We calculated the density, volume per atom and effective hole mass of 6 crystals that contain aluminium. The method was MS0, and the program was VASP.

\begin{tabular}{lrrrr}
\hline
crystal & structure & density (g/cm³) & volume per atom (Å³) & hole mass (mₑ) \\
\hline
Al2Ga2GeSb2Te & C2 & 4.7 & 28.0 & 0.16 \\
Al4GeSb2Te & I-42m & 4.0 & 28.3 & 0.24 \\
Al3SbAsP & Imm2 & 3.5 & 24.3 & 0.29 \\
AlB2SbP2 & P3m1 & 3.8 & 16.8 & 0.31 \\
Al3AsP2 & Imm2 & 2.8 & 21.4 & 0.38 \\
Al2AgAsSe2 & I-4m2 & 4.5 & 24.1 & 0.42 \\
\hline
\end{tabular}

The effective hole mass of Al2AgAsSe2 is the largest in this set, at 0.42 mₑ. At the other end, Al2Ga2GeSb2Te has an effective hole mass of 0.16 mₑ. There is an inverse tendency between effective hole mass and volume per atom. Crystals with a larger effective hole mass mostly show a smaller volume per atom. The trend does not hold for Al2AgAsSe2 and AlB2SbP2. Al2AgAsSe2 has a larger effective hole mass than AlB2SbP2 (0.42 mₑ and 0.31 mₑ). Its volume per atom of 24.1 Å³ is still larger than the 16.8 Å³ of AlB2SbP2. The 3 crystals that contain arsenic have a mean effective hole mass of 0.36 mₑ. For the others, the mean is 0.24 mₑ.

These calculations say nothing about whether all the crystals can be made. A few of them exist only on paper.